Densities for a set of crystals that contain germanium

Calculated densities are given for 14 crystals that contain germanium, using PBE+D2 as implemented in Quantum ESPRESSO. No calculation enters the mean atomic mass, which is fixed by the formula.

```
crystal,density (g/cm³),mean atomic mass (u)
GeO2 (Fd-3m),2.72,34.9
Sc2Ge2S5 (P-3m1),3.57,43.9
Si5Ge3 (P-43m),3.61,44.8
Si4GeC3 (P-43m),3.64,27.6
Si2GeC (P-4m2),3.92,35.2
Si4Ge3C (P-43m),3.99,42.8
SiGe (zinc blende),4.00,50.4
GeSnS2 (R-3m),4.96,63.9
Sc2Ge2Se5 (P-3m1),5.05,70.0
SrGeN2 (P4/nmm),5.56,47.1
Sc2Ge2Te5 (P-3m1),5.79,97.0
GeSnSe2 (R-3m),6.09,87.3
GeSnTe2 (R-3m),6.56,111.6
NiGe (CsCl type),8.60,65.7
```

A higher density mostly goes with a higher mean atomic mass, though not in every case. This does not hold for NiGe and Sc2Ge2Te5: NiGe has the higher density (8.60 g/cm³ against 5.79 g/cm³), but its mean atomic mass is lower (65.7 u against 97.0 u). The lower density of Sc2Ge2Te5 compared with NiGe, despite heavier atoms, follows from the room its atoms occupy: the volume per atom is 27.83 Å³ against 12.68 Å³. Density is mean atomic mass divided by volume per atom. An additional deviation involves Si4GeC3 and Sc2Ge2S5. Despite a higher density of 3.64 g/cm³ against 3.57 g/cm³ for Sc2Ge2S5, Si4GeC3 has a mean atomic mass of 27.6 u, which is lower than the value of 43.9 u for Sc2Ge2S5. With 8.60 g/cm³, the density of NiGe is the highest in the set. At the other end, GeO2 has 2.72 g/cm³. Density increases monotonically along GeSnS2 4.96 g/cm³, GeSnSe2 6.09 g/cm³, GeSnTe2 6.56 g/cm³, where a single element moves down its group. Crystals that contain silicon (5 in total) have a mean density of 3.83 g/cm³, against 5.43 g/cm³ for the others.